We calculated the volume per atom, elastic constant C12, elastic constant C44 and minimum optical phonon frequency of 7 crystals that contain arsenic. The calculations used SevenNet-0 and were run in SevenNet 0.13.0.

```
crystal	volume per atom (Å³)	C12 (GPa)	C44 (GPa)	min. optical phonon at Γ (cm⁻¹)
GaIn4Sb3As2 (I-4m2)	32.3	29.1	17	32
Al3Ga2BiAs4 (R3m)	25.2	40.5	21	33
Ga4SbAsP2 (P-42m)	23.3	46.6	30	71
GaAlAs2 (R3m)	23.6	43.6	27	76
Cs2CuAsBr6 (Fm-3m)	32.1	36.2	11	-93
Al5AsP4 (I-4m2)	21.3	50.0	41	83
Cd2AsBr (P3m1)	33.4	27.7	2	34
```

Crystals with a higher minimum optical phonon frequency mostly have a higher elastic constant C44 as well. An exception to the trend: Cd2AsBr has a higher minimum optical phonon frequency than GaIn4Sb3As2 (34 cm⁻¹ against 32 cm⁻¹), but a lower elastic constant C44 (2 GPa against 17 GPa).

The minimum optical phonon frequency is highest for Al5AsP4 (83 cm⁻¹) and lowest for Cs2CuAsBr6 (-93 cm⁻¹). The 3 crystals that contain aluminium have a mean minimum optical phonon frequency of 64 cm⁻¹. The others have a mean of 11 cm⁻¹. In the table of phonon frequencies, a negative value stands for an imaginary frequency. An imaginary frequency means that the structure is not stable in this form.